### Crystals with the rock-salt structure that contain carbon: Debye temperature and lattice parameter a

Listed below are 8 crystals with the rock-salt structure that contain carbon with their Debye temperature and lattice parameter a, as computed with r2SCAN in GPAW 26.7.0.

```
crystal	elastic Debye temperature (K)	a (Å)
InC	401.4	4.79
TiC	958.4	4.33
TaC	589.0	4.47
GeC	651.0	4.35
HfC	560.1	4.65
NbC	767.2	4.48
ZrC	716.4	4.71
VC	988.8	4.16
```

In general, the Debye temperature is lower where the lattice parameter a is larger. NbC departs from this tendency: its lattice parameter a is larger than that of GeC (4.48 Å against 4.35 Å), yet its Debye temperature is higher (767.2 K against 651.0 K).

For TiC 4.33 Å, ZrC 4.71 Å, HfC 4.65 Å, which differ only in one element taken from successive periods of the same group, the lattice parameter a varies without a steady trend. TiC and GeC have nearly the same lattice parameter a (4.33 Å and 4.35 Å) but clearly different values of Debye temperature (958.4 K and 651.0 K). Of the crystals listed, InC has the largest lattice parameter a (4.79 Å) and VC the smallest (4.16 Å).